**Mean nearest-neighbour distance and surface energy across films with (010) faces**

The table lists mean nearest-neighbour distance and surface energy for 19 films with (010) faces. All values were calculated with PET-OMat-S in UPET.

<table>
<tr><th>crystal</th><th>crystal structure</th><th>film</th><th>mean nearest-neighbour distance (Å)</th><th>surface energy (J/m²)</th></tr>
<tr><td>In5AsP3N(010)</td><td>Imm2</td><td>4.1 Å</td><td>2.4084</td><td>0.4</td></tr>
<tr><td>Fe3Co2(010)</td><td>Fmmm</td><td>4.0 Å</td><td>2.4022</td><td>2.3</td></tr>
<tr><td>TiMo(010)</td><td>Cmmm</td><td>7.0 Å</td><td>2.6679</td><td>2.0</td></tr>
<tr><td>AgMo4(010)</td><td>Fmmm</td><td>4.4 Å</td><td>2.5811</td><td>2.0</td></tr>
<tr><td>Ga2In2Te5S(010)</td><td>Cm</td><td>8.3 Å</td><td>2.5822</td><td>0.2</td></tr>
<tr><td>MoAs2(010)</td><td>C2/m</td><td>9.8 Å</td><td>2.5577</td><td>1.3</td></tr>
<tr><td>Ba3MoO6(010)</td><td>C2/m</td><td>6.0 Å</td><td>2.1338</td><td>0.5</td></tr>
<tr><td>Al7Co(010)</td><td>C2/m</td><td>4.3 Å</td><td>2.6286</td><td>1.1</td></tr>
<tr><td>Zr3CN2(010)</td><td>Immm</td><td>6.9 Å</td><td>2.2715</td><td>1.3</td></tr>
<tr><td>Al4GaAs5(010)</td><td>Cm</td><td>8.0 Å</td><td>2.4591</td><td>0.7</td></tr>
<tr><td>Pb2O3(010)</td><td>P2_1/c</td><td>8.6 Å</td><td>2.1714</td><td>0.5</td></tr>
<tr><td>FeNiB2(010)</td><td>Pmn2_1</td><td>5.2 Å</td><td>1.8979</td><td>2.1</td></tr>
<tr><td>AlBN2(010)</td><td>Cm</td><td>4.0 Å</td><td>1.5264</td><td>2.5</td></tr>
<tr><td>TaW3(010)</td><td>Cmmm</td><td>9.0 Å</td><td>2.7181</td><td>3.0</td></tr>
<tr><td>TiPdSi2(010)</td><td>Pmc2_1</td><td>9.5 Å</td><td>2.4523</td><td>1.3</td></tr>
<tr><td>Sc3CoC4(010)</td><td>Immm</td><td>8.6 Å</td><td>1.8143</td><td>2.1</td></tr>
<tr><td>FeAs2(010)</td><td>Pnnm</td><td>12.0 Å</td><td>2.3481</td><td>1.1</td></tr>
<tr><td>CoNiGe2(010)</td><td>Pmc2_1</td><td>11.9 Å</td><td>2.3324</td><td>1.8</td></tr>
<tr><td>Fe2NiPt(010)</td><td>C2/m</td><td>6.7 Å</td><td>2.4753</td><td>2.1</td></tr>
</table>

Knowing the surface energy of a crystal here says little about its mean nearest-neighbour distance. The highest surface energy belongs to TaW3(010), at 3.0 J/m². The lowest belongs to Ga2In2Te5S(010), at 0.2 J/m². Split the table by whether the crystals contain arsenic. The 4 that do average 0.9 J/m² in surface energy. The rest average 1.7 J/m².